We compute the formation energy and mean nearest-neighbour distance of 12 crystals of three elements with WC, using SIESTA, and collect the results in the table below. The mean atomic mass does not come from the calculations but follows directly from the formula.

| crystal | structure | mean atomic mass (u) | formation energy (eV/atom) | mean nearest-neighbour distance (Å) |
|---|---|---|---|---|
| Y3Mg2Tl | P-3m1 | 86.62 | -0.25 | 3.180 |
| Ba2ZrTe4 | I4/mmm | 125.18 | -1.36 | 2.974 |
| NaAlGe | P4/nmm | 40.87 | -0.22 | 2.789 |
| Ni3Cu3Sn2 | Pm | 75.52 | -0.07 | 2.543 |
| Pd4SiGe3 | Pm | 83.96 | -0.50 | 2.494 |
| Al5Sb2P3 | R3m | 47.14 | -0.34 | 2.439 |
| AlCuSe2 | I-42d | 62.12 | -0.57 | 2.425 |
| Hf6CN5 | P-3m1 | 96.08 | -2.01 | 2.254 |
| Zr2TaN3 | P-3m1 | 67.57 | -1.88 | 2.237 |
| LiInO | P4/mmm | 45.92 | -1.19 | 2.164 |
| Ti6CN5 | P-3m1 | 30.77 | -2.02 | 2.111 |
| Mg3CdF8 | C2/m | 28.11 | -3.26 | 2.023 |

The mean nearest-neighbour distance ranges from 2.023 Å for Mg3CdF8 to 3.180 Å for Y3Mg2Tl. A higher formation energy mostly goes with a larger mean nearest-neighbour distance in this set. Al5Sb2P3 and Ba2ZrTe4 illustrate a departure: the formation energy is -0.34 eV/atom for Al5Sb2P3 and -1.36 eV/atom for Ba2ZrTe4, but the mean nearest-neighbour distance of Al5Sb2P3 (2.439 Å) is smaller than that of Ba2ZrTe4 (2.974 Å).